Calculated maximum shift of a host atom, maximum gap near the Fermi level and defect formation energy of oxygen interstitials

Here we look at 10 oxygen interstitials. For each one, rev-vdW-DF2 calculations in VASP 6.6.1 gave the maximum shift of a host atom, maximum gap near the Fermi level and defect formation energy shown in the table.

```
crystal    crystal structure                            defect  max. shift of a host atom (Å)  max. gap near the Fermi level (eV)  defect formation energy (eV)
MoTe2               P6_3/mmc  O interstitial, cell of 25 atoms                           0.09                               0.420                         −1.03
Ge2Sb2Te5              P-3m1  O interstitial, cell of 37 atoms                           0.66                               0.470                         −0.89
Zr2HfS6                P-3m1  O interstitial, cell of 37 atoms                           0.94                               0.532                         −1.37
BP                     P-6m2  O interstitial, cell of 37 atoms                           0.21                               0.547                         −1.34
ReNCl4                    I4  O interstitial, cell of 25 atoms                           1.03                               0.718                          0.11
ZrHfS4                 P-3m1  O interstitial, cell of 25 atoms                           0.91                               0.824                         −1.45
WS2                 P6_3/mmc  O interstitial, cell of 25 atoms                           0.29                               0.864                         −0.06
BiBrO                 P4/nmm  O interstitial, cell of 25 atoms                           0.81                               2.028                          0.58
BN                     P-6m2  O interstitial, cell of 37 atoms                           0.22                               3.148                          1.50
Mg2H2O3                P-3m1  O interstitial, cell of 29 atoms                           0.96                               4.105                          1.33
```

Compare the maximum gap near the Fermi level and defect formation energy columns: a larger maximum gap near the Fermi level tends to go with a higher defect formation energy. The O interstitial in Ge2Sb2Te5 and the O interstitial in ZrHfS4 break the rule: the O interstitial in ZrHfS4 has a larger maximum gap near the Fermi level (0.824 eV against 0.470 eV) and still a lower defect formation energy (−1.45 eV against −0.89 eV). The O interstitial in Zr2HfS6 is another exception: its maximum gap near the Fermi level is larger than that of the O interstitial in MoTe2 (0.532 eV against 0.420 eV), yet its defect formation energy is lower (−1.37 eV against −1.03 eV). The largest maximum gap near the Fermi level in the table belongs to the O interstitial in Mg2H2O3 (4.105 eV), the smallest to the O interstitial in MoTe2 (0.420 eV). Each defect is neutral, and any atom added or removed comes from or goes to the pure element.